Listed here are 8 point defects in crystals that contain manganese together with their maximum atomic spin moment and density of states near the Fermi level, as calculated in Quantum ESPRESSO 7.5 at the PBE level. Structural relaxation was carried out separately, with PBEsol, before these values were calculated.

```
crystal,crystal structure,defect,max. spin moment of an atom (μB),DOS within 0.4 eV of the Fermi level (states/eV per atom)
MnPtSb,half-Heusler,25% Zn,3.980,0.319
MnFeNi5Pt,P4/mmm,20% Li,3.301,0.716
MnCo6Pt,P4/mmm,16.7% Zn,2.902,1.126
MnB2,P6/mmm,"Mo-doped, cell of 24 atoms",2.326,0.317
MnNiP,P-62m,16.7% Se,2.225,0.678
MnAl4Ni3,P4/mmm,25% Ge,2.026,0.490
CsMn2P2,I4/mmm,25% As,1.752,0.634
MnAlGe,P4/nmm,25% Co,1.720,0.481
```

Knowing the maximum atomic spin moment of a crystal in this set gives little indication of its density of states near the Fermi level. The highest density of states near the Fermi level here belongs to MnCo6Pt with 16.7% Zn (1.126 states/eV per atom), and the lowest to Mo-doped MnB2 (0.317 states/eV per atom).